Crystals of space group P4/mmm and their density and volume per atom

For 11 crystals of space group P4/mmm we compute the density and volume per atom with PBE, using VASP, and collect the results in the table below. The mean atomic mass does not come from the calculations. It follows directly from the formula.

```
crystal   density (g/cm³)  mean atomic mass (u)  volume per atom (Å³)
LuScAs2             6.980                 92.44                  22.0
CsCaIBr2            3.659                 91.94                  41.7
MnAl2Ni             5.525                 41.90                  12.6
SrMgH4              2.559                 19.33                  12.5
Sr2LiCBr            3.603                 54.82                  25.3
BaPbSe2             6.210                125.62                  33.6
AlGa                4.619                 48.35                  17.4
CoWSi4              6.914                 59.19                  14.2
In2Pt8As           16.806                169.56                  16.8
In2TeS              6.319                 97.32                  25.6
Zn5NiCu4            8.236                 63.98                  12.9
```

A higher density tends to go with a higher mean atomic mass in this table. One exception concerns Zn5NiCu4 and BaPbSe2: Zn5NiCu4 has the higher density, 8.236 g/cm³ compared with 6.210 g/cm³, but its mean atomic mass, 63.98 u, is lower than the 125.62 u of BaPbSe2. The heavier atoms of BaPbSe2 would by themselves make it denser than Zn5NiCu4. The room they take up reverses this: the volume per atom is 33.6 Å³ for BaPbSe2 and 12.9 Å³ for Zn5NiCu4.